Calculated minimum direct gaps for crystals that contain lead

The rows hold 18 crystals that contain lead. Their minimum direct gaps are calculated values, obtained with HSE06 in VASP 6.6.1. Before these calculations, each structure was relaxed with r2SCAN. Unlike the other values, mean atomic mass is taken directly from the formula.

```
crystal             mean atomic mass (u)  minimum direct gap (eV)
CdPbTeS (R3m)                        120                     1.44
Pb2Sb2Te3S2 (Cm)                     123                     0.57
Cu2PbO2 (C2/c)                        73                     1.71
Pb4Te2SeS (C2/m)                     149                     1.03
HgPbS2 (R-3m)                        118                     1.44
ZrTiPb2O6 (I4mm)                      65                     3.83
PbS (rock salt)                      120                     0.92
Si2GePbO8 (P3m1)                      39                     2.55
Sr2HfPbO6 (I4/m)                      66                     4.01
ZrHfPb2O6 (P4/mmm)                    78                     3.51
CaTi2PbO6 (P4mm)                      44                     4.35
BaTi2PbO6 (Amm2)                      54                     3.77
ZrTiPb2O6 (Pmm2)                      65                     3.62
PbSe2 (I4/mcm)                       122                     0.76
Ti2SiPbO6 (P4mm)                      43                     1.91
Hf2TiPb3O9 (Pm)                       78                     4.04
BeAg2PbSe4 (I-4)                      93                     0.63
Pb3Se2S (Immm)                       135                     0.87
```

Crystals with a larger minimum direct gap tend to have a lower mean atomic mass. Exceptions exist. Take Hf2TiPb3O9: its minimum direct gap, 4.04 eV, is larger than that of Ti2SiPbO6, 1.91 eV. Yet its mean atomic mass, 78 u, is higher than that of Ti2SiPbO6, 43 u. Compare also Sr2HfPbO6 and Si2GePbO8. Sr2HfPbO6 has the larger minimum direct gap: 4.01 eV, while Si2GePbO8 has 2.55 eV. Its mean atomic mass is nevertheless higher: 66 u, while Si2GePbO8 has 39 u.